This table lists density and mean nearest-neighbour distance for 12 crystals of space group P-3m1, all calculated with PBEsol in VASP. These calculations don't show which of the crystals can be made. A few of them are known only on paper.

| crystal | density (g/cm³) | mean nearest-neighbour distance (Å) |
|---|---|---|
| TiSiO4 | 1.91 | 1.6898 |
| HfSiO4 | 3.36 | 1.7397 |
| Li2PdC2 | 3.72 | 1.7900 |
| Li2CuAgF4 | 5.41 | 2.0825 |
| V4AsPC2 | 6.20 | 2.1515 |
| ScTiN2 | 4.94 | 2.1530 |
| TaMo2N3 | 11.33 | 2.1570 |
| KBa2Ta3O9 | 8.36 | 2.1845 |
| Zn2BeCu3 | 7.94 | 2.4230 |
| Al6Ni2Ru | 4.55 | 2.4421 |
| Al2Ru | 5.83 | 2.5391 |
| RuMo | 11.35 | 2.6597 |

There's a general trend here: the larger the mean nearest-neighbour distance, the higher the density, more or less. One exception is Al6Ni2Ru against V4AsPC2: Al6Ni2Ru has the larger mean nearest-neighbour distance (2.4421 Å versus 2.1515 Å), but its density is lower, 4.55 g/cm³ versus 6.20 g/cm³. The range of mean nearest-neighbour distance runs from 1.6898 Å for TiSiO4 up to 2.6597 Å for RuMo.